The table below lists densities of states near the Fermi level for 7 crystals of three elements, calculated with PBEsol in Quantum ESPRESSO 7.5. The mean atomic mass in the table is not a result of the calculations. It follows directly from the chemical formula.

<table>
<tr><th>crystal</th><th>mean atomic mass (u)</th><th>DOS within 0.2 eV of the Fermi level (states/eV per atom)</th></tr>
<tr><td>ZnCo2Ni (P4/mmm)</td><td>60.5</td><td>1.25</td></tr>
<tr><td>HfTiC2 (R-3m)</td><td>62.6</td><td>0.15</td></tr>
<tr><td>NbZn2Fe (P4/mmm)</td><td>69.9</td><td>0.52</td></tr>
<tr><td>La2Y2Si3 (P-6m2)</td><td>77.1</td><td>0.98</td></tr>
<tr><td>Ni4HgGe (P-6m2)</td><td>84.7</td><td>0.68</td></tr>
<tr><td>LiLaAg2 (P4/mmm)</td><td>90.4</td><td>0.64</td></tr>
<tr><td>VRh2Sn (I4/mmm)</td><td>93.9</td><td>0.82</td></tr>
</table>

The density of states near the Fermi level ranges from 0.15 states/eV per atom for HfTiC2 to 1.25 states/eV per atom for ZnCo2Ni. No clear connection between the density of states near the Fermi level and the mean atomic mass is apparent in these data.